Computed values of volume per atom, formation energy and density for crystals that contain oxygen

For 9 crystals that contain oxygen, the volume per atom, formation energy and density were calculated with MACE-MPA-0 in MACE, and the results are collected in the following table. The mean atomic mass given in the table is not a result of the calculations but follows directly from the formula. The calculations do not establish that every one of these crystals can be made, and a number of them exist only on paper.

\begin{tabular}{lrrrrr}
\hline
crystal & structure & mean atomic mass (u) & volume per atom (Å³) & formation energy (eV/atom) & density (g/cm³) \\
\hline
LaNbPb2O6 & Fm-3m & 74 & 16.31 & -2.227 & 7.6 \\
BaZr2PbO6 & P4mm & 62 & 15.28 & -2.963 & 6.8 \\
Ba2CdOsO6 & Fm-3m & 67 & 15.20 & -1.973 & 7.4 \\
La2Y2Sc2O9 & P3m1 & 46 & 13.94 & -3.523 & 5.5 \\
PbO2 & Pa-3 & 80 & 13.58 & -0.955 & 9.7 \\
YTaO4 & C2/c & 56 & 12.66 & -3.428 & 7.3 \\
CdCu2SiO4 & Ama2 & 41 & 12.60 & -1.313 & 5.5 \\
Zr2N2O & Pnma & 45 & 11.60 & -2.070 & 6.5 \\
SrBe3O4 & P-62c & 22 & 10.43 & -2.894 & 3.6 \\
\hline
\end{tabular}

A tendency is seen for the mean atomic mass to increase with the volume per atom: crystals with a larger volume per atom mostly show a higher mean atomic mass. Comparison of BaZr2PbO6 with PbO2 shows a departure from this pattern. The volume per atom of BaZr2PbO6 is larger (15.28 Å³ compared with 13.58 Å³), whereas its mean atomic mass is lower (62 u compared with 80 u). At one end of the range lies LaNbPb2O6, with a volume per atom of 16.31 Å³, and at the other end lies SrBe3O4, with a volume per atom of 10.43 Å³. When the 3 crystals that contain lead are taken separately, their volumes per atom average 15.06 Å³. The other crystals average 12.74 Å³.